The table below lists effective hole mass and elastic constant C12 for 7 crystals that contain sodium. All values were calculated with PBE in VASP.

```
crystal    structure  hole mass (mₑ)  C12 (GPa)
NaCl       rock salt             1.4       11.8
Na6IBrO2      P4/mmm             1.4       17.0
NaCaLaCl6       P312             1.7       18.8
NaS            P-62m             1.1       19.6
NaAgSe        I4/mmm             1.0       22.2
NaYS2           R-3m             0.6       27.7
NaLiTa2O4      P-3m1             0.7      106.8
```

Elastic constant C12 and effective hole mass mostly move in opposite directions. Where the elastic constant C12 is higher, the effective hole mass is usually smaller. Compare NaCaLaCl6 with NaCl. NaCaLaCl6 has the higher elastic constant C12 of the two, 18.8 GPa against 11.8 GPa. Its effective hole mass is still larger, 1.7 mₑ against 1.4 mₑ. NaCaLaCl6 has the largest effective hole mass in the table, at 1.7 mₑ. NaYS2 has the smallest, at 0.6 mₑ.